**Calculated minimum optical phonon frequency, transverse speed of sound, elastic constant C33 and elastic constant C13 across crystals that contain tantalum**

Below are 11 crystals that contain tantalum. For each one the table gives the minimum optical phonon frequency, transverse speed of sound, elastic constant C33 and elastic constant C13, as calculated with PBEsol in the unnamed plane-wave code.

| crystal | min. optical phonon at Γ (cm⁻¹) | transverse speed of sound (km/s) | C33 (GPa) | C13 (GPa) |
|---|---|---|---|---|
| HfTaC2 (P4/nmm) | 112 | 4.0 | 676 | 109.9 |
| TaVC2 (P-3m1) | 118 | 4.2 | 652 | 208.5 |
| ZrTaNb2N4 (P3m1) | 101 | 4.5 | 652 | 166.3 |
| TaCrC2 (P4/mmm) | 175 | 4.2 | 628 | 101.5 |
| TiTaCo6 (P-6m2) | 124 | 3.4 | 487 | 150.4 |
| TaWMoC2 (R3m) | 102 | 3.2 | 486 | 226.6 |
| Ta2P3 (P-6m2) | 108 | 3.1 | 437 | 143.8 |
| TaNbW2 (P4/mmm) | 143 | 2.3 | 402 | 186.2 |
| TaCo2Cu (P4/mmm) | 146 | 3.1 | 351 | 204.4 |
| TaAl5Rh4 (P4/mmm) | 72 | 3.4 | 274 | 148.7 |
| Ti3Ta3Al2 (R32) | 75 | 2.4 | 197 | 123.2 |

The highest transverse speed of sound in the table belongs to ZrTaNb2N4 (4.5 km/s). The lowest transverse speed of sound belongs to TaNbW2 (2.3 km/s). There is a general tendency for the transverse speed of sound to be higher in crystals whose elastic constant C33 is higher. Exceptions exist. Take Ta2P3: its elastic constant C33, 437 GPa, is higher than that of TaAl5Rh4, 274 GPa. Yet its transverse speed of sound, 3.1 km/s, is lower than that of TaAl5Rh4, 3.4 km/s.